# Computed volume per atom and density of states near the Fermi level for crystals of four elements

Using VASP at the r2SCAN level, I obtained the volume per atom and density of states near the Fermi level for 10 crystals of four elements, as tabulated below.

| crystal | structure | volume per atom (Å³) | DOS within 0.2 eV of the Fermi level (states/eV per atom) |
|---|---|---|---|
| Ti3NbSi2Ge2 | Pmm2 | 15.73 | 0.47 |
| PtSnPb4C4 | P3m1 | 19.63 | 0.46 |
| HfTa2Nb2Si5 | R3m | 17.35 | 0.45 |
| Al4Ni2RhIr | Pmm2 | 12.62 | 0.39 |
| HfTa2W2C5 | Imm2 | 11.04 | 0.38 |
| BaHfGe2Cl | Cc | 26.53 | 0.35 |
| Ta2AlCN2 | Pm | 11.21 | 0.33 |
| HfTi3Si2Ge2 | Pm | 15.93 | 0.28 |
| CoNiPdSi6 | Imm2 | 13.64 | 0.14 |
| CdSnPbTe3 | P3m1 | 31.73 | 0.02 |

No consistent trend links the volume per atom to the density of states near the Fermi level among these crystals. The density of states near the Fermi level ranges from 0.02 states/eV per atom for CdSnPbTe3 to 0.47 states/eV per atom for Ti3NbSi2Ge2. Ti3NbSi2Ge2 and HfTi3Si2Ge2 have nearly the same volume per atom (15.73 Å³ and 15.93 Å³) but clearly different densities of states near the Fermi level (0.47 states/eV per atom and 0.28 states/eV per atom). Calculations of this type leave open whether each crystal can be made. Several of them are known only on paper.